The following values of band gap, electron affinity and ionisation energy were obtained by calculation for 9 sheets that contain hafnium. All calculations used r2SCAN as implemented in GPAW 26.7.0.

```
crystal,band gap (eV),electron affinity (eV),ionisation energy (eV)
Zr2HfTiS8,1.139,5.50,6.6
HfSnO3,3.829,2.00,5.8
ZrHfTeSe2S,0.412,4.93,5.3
HfMoSnS6,0.290,5.65,5.9
ZrHf3Te2Se4S2,0.440,4.87,5.3
Hf2TiSe6,0.396,5.34,5.7
HfPtS4,1.155,5.29,6.4
HfSn3S8,1.192,5.78,7.0
Hf3TiS8,1.112,5.48,6.6
```

Of all entries, HfSn3S8 has the largest electron affinity (5.78 eV) and HfSnO3 the smallest (2.00 eV). A larger electron affinity mostly goes together with a higher ionisation energy in this table. Against the tendency, ZrHfTeSe2S shows a larger electron affinity than HfSnO3 (4.93 eV against 2.00 eV) together with a lower ionisation energy (5.3 eV against 5.8 eV).